# Crystals with the rock-salt structure: computed lattice parameter a and minimum direct gap

The table lists lattice parameter a and minimum direct gap for 11 crystals with the rock-salt structure, calculated at the rev-vdW-DF2 level with CP2K.

```
crystal   a (Å)  minimum direct gap (eV)
LiCl     5.1126                    6.316
CsH      6.3568                    2.196
CaSe     5.9175                    2.908
CaO      4.8204                    4.070
RbH      5.9761                    2.853
NaBr     5.9480                    4.039
SnTe     6.4644                    0.182
NaCl     5.6183                    5.015
SrSe     6.2651                    2.674
NaH      4.8139                    4.714
CaTe     6.3583                    2.572
```

Crystals with a larger lattice parameter a mostly have a smaller minimum direct gap, though not without exception. Compare LiCl with NaH: the lattice parameter a is 5.1126 Å against 4.8139 Å, while the minimum direct gap is 6.316 eV against 4.714 eV, so the minimum direct gap of LiCl is larger despite its larger lattice parameter a. The lattice parameter a ranges from 4.8139 Å for NaH to 6.4644 Å for SnTe.